## Table of static permittivity, minimum direct gap and density for crystals that contain hydrogen

Below are static permittivity, minimum direct gap and density of 7 crystals that contain hydrogen. All values were calculated with PBE using VASP 6.6.1.

| crystal | structure | static relative permittivity | minimum direct gap (eV) | density (g/cm³) |
|---|---|---|---|---|
| Li2HIO | Pnma | 4.98 | 4.38 | 2.67 |
| CdHClO | P6_3mc | 8.29 | 2.47 | 4.25 |
| KH | rock salt | 8.29 | 3.43 | 1.44 |
| SrH2 | Pnma | 10.82 | 3.84 | 3.32 |
| GaHO2 | Pmn2_1 | 13.61 | 2.98 | 5.18 |
| CuH | wurtzite | 14.02 | 1.54 | 6.59 |
| Li4AsH | I4_1/a | 19.84 | 1.41 | 1.90 |

Of all entries, Li4AsH reaches the highest static permittivity (19.84), while Li2HIO has the lowest (4.98). As a rule, the entries with larger minimum direct gaps show lower static permittivities. The trend breaks for SrH2 and CdHClO. Although the minimum direct gap of SrH2 is larger, at 3.84 eV against 2.47 eV, its static permittivity of 10.82 is higher than the 8.29 of CdHClO. 3 entries contain oxygen. Their static permittivity averages 8.96, compared with 13.24 for the others. PBE tends to overestimate volumes slightly. The densities are therefore usually slightly below the measured ones.